# Calculated elastic constant C33 and volume per atom of crystals of space group R3m that contain nitrogen

The table lists the elastic constant C33 and volume per atom of 8 crystals of space group R3m that contain nitrogen, calculated with PET-OMat-S in UPET.

| crystal | C33 (GPa) | volume per atom (Å³) |
|---|---|---|
| Al4Sb2PN | 144.48 | 22.1 |
| Al2In5Sb2N5 | 73.09 | 18.8 |
| Y5Ga2N7 | 215.39 | 16.6 |
| Ga3In4AsN6 | 95.85 | 15.9 |
| YSc3InN5 | 349.25 | 12.5 |
| Sc2AlIn2N5 | 388.64 | 11.5 |
| NbRuCN | 217.35 | 10.9 |
| ZrTi4V2N7 | 421.65 | 9.7 |

Al4Sb2PN shows the largest volume per atom in the table (22.1 Å³), while ZrTi4V2N7 shows the smallest volume per atom (9.7 Å³). As the elastic constant C33 increases, the volume per atom tends to decrease. Take Al4Sb2PN and Al2In5Sb2N5. The elastic constant C33 of Al4Sb2PN is higher, 144.48 GPa against 73.09 GPa, but its volume per atom, 22.1 Å³, is larger than that of Al2In5Sb2N5, 18.8 Å³. Whether all of these crystals can be prepared is not shown by such calculations, and several exist only in theory.